Each row of the table is one of 8 rhodium-doped crystals. The columns give maximum gap near the Fermi level, change in volume per atom and distance to the site's neighbours, calculated with PBEsol and the unnamed program.

| crystal | crystal structure | defect | max. gap near the Fermi level (eV) | change in volume (%) | mean distance to neighbours (Å) |
|---|---|---|---|---|---|
| NiO | R-3m | Rh-doped, cell of 28 atoms | 0.4 | 1.6 | 2.0922 |
| Ga2O3 | C2/m | Rh-doped, cell of 30 atoms | 0.9 | 0.6 | 2.0291 |
| FeS2 | Pnnm | Rh-doped, cell of 24 atoms | 0.7 | 2.7 | 2.3107 |
| GeO2 | P4_2/mnm | Rh-doped, cell of 48 atoms | 0.9 | 0.7 | 1.9519 |
| SiN2 | Pa-3 | Rh-doped, cell of 48 atoms | 3.5 | 1.7 | 1.9905 |
| TiNiSi | half-Heusler | Rh-doped, cell of 24 atoms | 0.5 | 2.1 | 2.4608 |
| TiO2 | P4_2/mnm | Rh-doped, cell of 48 atoms | 1.1 | 0.1 | 1.9768 |
| ZrHf2Ni4Sb4 | I-42m | Rh-doped, cell of 44 atoms | 0.5 | 0.8 | 2.6414 |

The distance to the site's neighbours ranges from 1.9519 Å for Rh-doped GeO2 to 2.6414 Å for Rh-doped ZrHf2Ni4Sb4. So Rh-doped ZrHf2Ni4Sb4 has the largest value, and Rh-doped GeO2 has the smallest. A tendency appears when we sort by the maximum gap near the Fermi level. As the maximum gap near the Fermi level becomes larger, the distance to the site's neighbours mostly becomes smaller. An example against the trend is Rh-doped SiN2 compared with Rh-doped GeO2. With 3.5 eV against 0.9 eV, Rh-doped SiN2 has the larger maximum gap near the Fermi level. Its distance to the site's neighbours, however, is larger: 1.9905 Å against 1.9519 Å.